## Table of volume per atom and density for crystals that contain silicon

The table lists the volume per atom and density of 19 crystals that contain silicon, as calculated with TPSS in VASP. The mean atomic mass is not a calculated result but follows from the formula.

| crystal | volume per atom (Å³) | mean atomic mass (u) | density (g/cm³) |
|---|---|---|---|
| SiSn (P-6m2) | 27.63 | 73.4 | 4.41 |
| SiGe2Pb (P-4m2) | 26.83 | 95.1 | 5.89 |
| SrAl2Si2 (P-3m1) | 22.59 | 39.6 | 2.91 |
| CaSi2 (CdI2 type) | 21.46 | 32.1 | 2.48 |
| Si2Ge (P-3m1) | 21.28 | 42.9 | 3.35 |
| Pt4Si3Ge5 (P-43m) | 17.61 | 102.3 | 9.65 |
| Si7C (P-43m) | 17.36 | 26.1 | 2.49 |
| PtSi2 (Pnnm) | 15.93 | 83.8 | 8.73 |
| HfPt6Si6 (P6/mmm) | 15.53 | 116.7 | 12.48 |
| Ni3PtSiPb (P3m1) | 14.25 | 101.1 | 11.78 |
| NbCrSi (P-62m) | 13.81 | 57.7 | 6.93 |
| HfSiC2 (R3m) | 13.17 | 57.6 | 7.27 |
| CoSi2 (fluorite) | 12.54 | 38.4 | 5.08 |
| VSi2 (I4/mmm) | 12.52 | 35.7 | 4.74 |
| Si2BiSbO8 (I-4m2) | 11.96 | 42.9 | 5.96 |
| WSi2C3 (P3m1) | 11.21 | 46.0 | 6.81 |
| Hf3Nb2SiN6 (P-3m1) | 10.89 | 69.5 | 10.59 |
| Si4GePbN8 (R3m) | 9.81 | 36.0 | 6.10 |
| WSiO4 (P-42_1m) | 9.42 | 46.0 | 8.11 |

Among the listed crystals, the density is highest for HfPt6Si6, at 12.48 g/cm³, and lowest for CaSi2, at 2.48 g/cm³. A tendency can be seen for the density to be higher in crystals whose mean atomic mass is higher. This does not hold for every pair. SiGe2Pb has a higher mean atomic mass than WSiO4 (95.1 u against 46.0 u), but a lower density (5.89 g/cm³ against 8.11 g/cm³). SiGe2Pb is less dense than WSiO4 even though its atoms are heavier. This is because they take up more room, with a volume per atom of 26.83 Å³ against 9.42 Å³. Since density is the mean atomic mass divided by the volume per atom, the larger volume outweighs the heavier atoms.